Computed maximum zone-centre phonon frequency without LO shift and Poisson's ratio of crystals that contain aluminium

Below are the maximum zone-centre phonon frequency without LO shift and Poisson's ratio of 9 crystals that contain aluminium, all calculated with PBEsol using VASP 6.6.1.

| crystal | structure | max. phonon at Γ, no LO shift (cm⁻¹) | Poisson's ratio |
|---|---|---|---|
| AlInCu2O4 | P-3m1 | 753.3 | 0.357 |
| YSc2AlN4 | I4/mmm | 537.7 | 0.216 |
| YAlRh3 | cubic perovskite | 525.8 | 0.368 |
| Al5As2P3 | Imm2 | 435.3 | 0.271 |
| AlIn2As2N | Imm2 | 423.1 | 0.337 |
| AlGa4Sb2As3 | R3m | 359.9 | 0.263 |
| AlCoCu | I4mm | 328.4 | 0.300 |
| AlGaSe3 | R32 | 308.2 | 0.322 |
| Al2InSb3 | Imm2 | 307.4 | 0.279 |

Knowing the maximum zone-centre phonon frequency without LO shift of a crystal in this set says little about its Poisson's ratio. At the top of the Poisson's ratio range is YAlRh3 with 0.368, and at the bottom is YSc2AlN4 with 0.216. The calculations here do not establish that each crystal can be made. A few of them exist only on paper.